# Volume per atom, bulk modulus and elastic constant C44 of crystals of space group R3 that contain oxygen

Calculated volume per atom, bulk modulus and elastic constant C44 are given for 8 crystals of space group R3 that contain oxygen. The calculations were done with PET-OMat-S in UPET.

| crystal | volume per atom (Å³) | bulk modulus (GPa) | C44 (GPa) |
|---|---|---|---|
| LiHf2FeO6 | 11.6 | 135.45 | 59 |
| ScTi2BiO6 | 12.0 | 150.92 | 56 |
| NbVAg2O6 | 12.2 | 101.38 | 13 |
| WGe3Pb3O12 | 18.1 | 26.64 | 13 |
| Co3TeO6 | 11.1 | 146.00 | 47 |
| TiCr3O6 | 10.5 | 165.51 | 99 |
| InFeBi2O6 | 13.9 | 99.31 | 38 |
| MgCdGePbO6 | 12.1 | 135.90 | 54 |

Of all entries, the volume per atom of WGe3Pb3O12 is largest (18.1 Å³). That of TiCr3O6 is smallest (10.5 Å³). The volume per atom and the bulk modulus tend to move in opposite directions. A larger volume per atom is mostly found with a lower bulk modulus. ScTi2BiO6 is an exception. Its volume per atom is larger than that of LiHf2FeO6 (12.0 Å³ against 11.6 Å³). Yet its bulk modulus, 150.92 GPa, is higher than that of LiHf2FeO6, 135.45 GPa.